# Calculated volume per atom and density for crystals that contain tin

The table contains 15 crystals that contain tin together with their volume per atom and density, which were calculated with PET-OMat-S in UPET 0.3.1. No calculation was needed for the mean atomic mass, as it was obtained from the formula of each crystal.

```
crystal             structure  volume per atom (Å³)  mean atomic mass (u)  density (g/cm³)
Mg6SiGeSn                Imm2                 23.18                  40.6              2.9
Si3Sn                    C2/m                 23.64                  50.7              3.6
GeSn5N8                 F-43m                 13.05                  55.6              7.1
Ta2GeSnO8               P-4m2                 11.43                  56.8              8.2
SnPbO3       cubic perovskite                 14.06                  74.8              8.8
KSn                      Cmcm                 42.19                  78.9              3.1
V3Mn3SnPb                P3m1                 14.80                  80.4              9.0
Ni4CuAgSnSb             I-4m2                 14.07                  80.8              9.5
Cu2Sn             cubic Laves                 15.99                  81.9              8.5
ZnSn5Se5S                  Pm                 29.48                  90.5              5.1
Ni2CuAg3Sn2                Pm                 16.17                  92.7              9.5
Nb2GeSn                  P3m1                 21.01                  94.3              7.5
Sn4TeSe3                 Cmmm                 29.04                 104.9              6.0
SnPb2Se2S                Immm                 28.39                 120.5              7.0
CuAuSn8                  C222                 25.57                 121.0              7.9
```

When the crystals were compared, those with a larger volume per atom mostly had a lower density. The trend was broken by Ni2CuAg3Sn2 and GeSn5N8: although the volume per atom of Ni2CuAg3Sn2 (16.17 Å³) was larger than that of GeSn5N8 (13.05 Å³), its density (9.5 g/cm³) was higher than that of GeSn5N8 (7.1 g/cm³). The mean atomic mass explained why Ni2CuAg3Sn2 was denser than GeSn5N8 despite taking up more volume per atom: it was 92.7 u for Ni2CuAg3Sn2 against 55.6 u for GeSn5N8.